# Point defects in crystals that contain indium: defect formation energy and maximum shift of a host atom

Here we look at 7 point defects in crystals that contain indium. For each one, the table gives the defect formation energy and maximum shift of a host atom, calculated with SevenNet-0 using SevenNet.

```
crystal	crystal structure	defect	defect formation energy (eV)	max. shift of a host atom (Å)
In2SbP	R3m	P vacancy, cell of 27 atoms	1.16	1.69
InSbSe3	–	In vacancy, sheet, cell of 34 atoms	2.22	0.89
Al2GaInN4	P-42m	N interstitial, cell of 33 atoms	2.64	0.60
In5As3P2	R3m	In vacancy (site 5 of 5), cell of 29 atoms	2.80	0.41
In2CdO4	Imma	In vacancy (6-fold site), cell of 27 atoms	7.82	0.33
Al5InAs3P3	Cm	Al-on-P antisite (site 1 of 3), cell of 24 atoms	2.38	0.23
AlIn5N6	R3	N vacancy (site 4 of 4), cell of 23 atoms	1.12	0.15
```

The defect formation energy and the maximum shift of a host atom show no clear connection in these results. Of all the crystals in the table, the In vacancy in In2CdO4 has the highest defect formation energy, at 7.82 eV, and the N vacancy in AlIn5N6 has the lowest defect formation energy, at 1.12 eV. All defects in this section are neutral. Their energies refer to atoms being exchanged with the pure elements.